## Films that contain cobalt: surface energy, work function and mean nearest-neighbour distance

Here we have 12 films that contain cobalt. For each one, the surface energy, work function and mean nearest-neighbour distance were calculated with PBEsol in VASP 6.6.1.

```
crystal           crystal structure    film  surface energy (J/m²)  work function (eV)  mean nearest-neighbour distance (Å)
Co2SiGe(001)                   P2_1  13.5 Å                  2.218                4.60                                2.291
Ti2AlCo2Ir(010)                Amm2   5.6 Å                  2.369                4.51                                2.429
TiAl2CoNi2(010)                Amm2   8.3 Å                  1.865                4.66                                2.419
Co2Ni3(001)                    Immm   6.1 Å                  2.917                4.43                                2.354
FeCoPt(100)                    Imm2   6.6 Å                  2.450                4.62                                2.450
CoAg(10-10)                    R-3m   3.9 Å                  1.510                4.68                                2.451
CoRu3(001)                     C2/m   9.1 Å                  3.309                4.91                                2.532
Co2Cu(11-20)              CdI2 type   6.2 Å                  2.549                4.54                                2.355
Co5Ir(010)                     Cmmm   5.3 Å                  3.102                4.82                                2.507
TiAlCo2(110)                 P4/mmm   6.2 Å                  2.111                4.68                                2.426
LiCoO2(11-20)                  R-3m   7.0 Å                  2.373                4.35                                1.896
Al6CoNiRu(11-20)               P3m1   4.0 Å                  1.650                4.36                                2.347
```

In the table, CoRu3(001) has the largest work function. That value is 4.91 eV. At the other end sits LiCoO2(11-20), with 4.35 eV. The work function and the mean nearest-neighbour distance tend to move together. A larger work function usually comes with a larger mean nearest-neighbour distance. There can be exceptions. Not every pair follows this. For Co2SiGe(001), the work function is 4.60 eV, above the 4.51 eV of Ti2AlCo2Ir(010). But the mean nearest-neighbour distance of Co2SiGe(001) is 2.291 Å, which is smaller than the 2.429 Å of Ti2AlCo2Ir(010). Group the crystals. The 3 that contain nickel have a mean work function of 4.48 eV. The remaining ones have a mean of 4.63 eV. Take LiCoO2(11-20) and Al6CoNiRu(11-20). The work function barely differs, 4.35 eV versus 4.36 eV. The mean nearest-neighbour distance does differ, 1.896 Å versus 2.347 Å.